Table of band gap, density and lattice parameter a for crystals of space group Pmn2_1 that contain bromine

For 7 crystals of space group Pmn2_1 that contain bromine, the table gives the band gap, density and lattice parameter a as calculated with PBEsol in VASP. Unlike the other columns, the mean atomic mass follows directly from the formula.

```
crystal     band gap (eV)  mean atomic mass (u)  density (g/cm³)  a (Å)
FeBiBr              0.000                114.91              8.6   3.50
Al2PBr              1.240                 41.21              2.6   3.83
Ga2AsBr             0.652                 73.57              4.4   3.97
LiCuBr2             1.408                 57.57              4.2   4.02
In2PBr              0.827                 85.13              5.3   4.14
CsPbBrCl2           2.999                 98.18              4.8   4.46
CsRbPb2Br6          2.715                111.22              5.2   4.53
```

CsRbPb2Br6 has the largest lattice parameter a in the table (4.53 Å), and FeBiBr has the smallest lattice parameter a (3.50 Å). Where the band gap is larger, the lattice parameter a is mostly larger as well. Compared with Ga2AsBr, Al2PBr has the larger band gap (1.240 eV against 0.652 eV), yet its lattice parameter a is smaller, at 3.83 Å against 3.97 Å.